For 11 crystals that contain nickel, the density and mean nearest-neighbour distance below were computed with SevenNet-0 using SevenNet. The column of mean atomic mass is taken from the formula alone.

```json
[
  {"crystal": "In3Ni8Bi", "structure": "P-6m2", "mean atomic mass (u)": 85.2, "density (g/cm³)": 9.789, "mean nearest-neighbour distance (Å)": 2.54},
  {"crystal": "HfCoNiSi2", "structure": "C2", "mean atomic mass (u)": 70.5, "density (g/cm³)": 8.653, "mean nearest-neighbour distance (Å)": 2.37},
  {"crystal": "NiGe2", "structure": "Cmce", "mean atomic mass (u)": 68.0, "density (g/cm³)": 7.383, "mean nearest-neighbour distance (Å)": 2.51},
  {"crystal": "NbNi3", "structure": "I4/mmm", "mean atomic mass (u)": 67.2, "density (g/cm³)": 8.955, "mean nearest-neighbour distance (Å)": 2.58},
  {"crystal": "Co3Ni3Ru", "structure": "R3m", "mean atomic mass (u)": 64.8, "density (g/cm³)": 9.439, "mean nearest-neighbour distance (Å)": 2.46},
  {"crystal": "CoNi2", "structure": "fluorite", "mean atomic mass (u)": 58.8, "density (g/cm³)": 7.508, "mean nearest-neighbour distance (Å)": 2.33},
  {"crystal": "Ni8Si7Ge", "structure": "Cm", "mean atomic mass (u)": 46.2, "density (g/cm³)": 6.197, "mean nearest-neighbour distance (Å)": 2.30},
  {"crystal": "Al5CoNi2Ru", "structure": "Pmm2", "mean atomic mass (u)": 45.8, "density (g/cm³)": 5.140, "mean nearest-neighbour distance (Å)": 2.40},
  {"crystal": "CoNiB", "structure": "Fmmm", "mean atomic mass (u)": 42.8, "density (g/cm³)": 8.140, "mean nearest-neighbour distance (Å)": 2.12},
  {"crystal": "NiSi3P4", "structure": "I-42m", "mean atomic mass (u)": 33.4, "density (g/cm³)": 3.133, "mean nearest-neighbour distance (Å)": 2.21},
  {"crystal": "Mg3NiO4", "structure": "Pm-3m", "mean atomic mass (u)": 24.5, "density (g/cm³)": 4.245, "mean nearest-neighbour distance (Å)": 2.12}
]
```

The density is highest for In3Ni8Bi, at 9.789 g/cm³, and lowest for NiSi3P4, at 3.133 g/cm³. Crystals with a higher mean atomic mass mostly have a higher density as well. The trend fails for HfCoNiSi2 against Co3Ni3Ru. With the higher mean atomic mass (70.5 u against 64.8 u), HfCoNiSi2 has the lower density (8.653 g/cm³ against 9.439 g/cm³). HfCoNiSi2 has heavier atoms than Co3Ni3Ru, yet is less dense. The reason is the room they take up, 13.520 Å³ per atom against 11.409 Å³.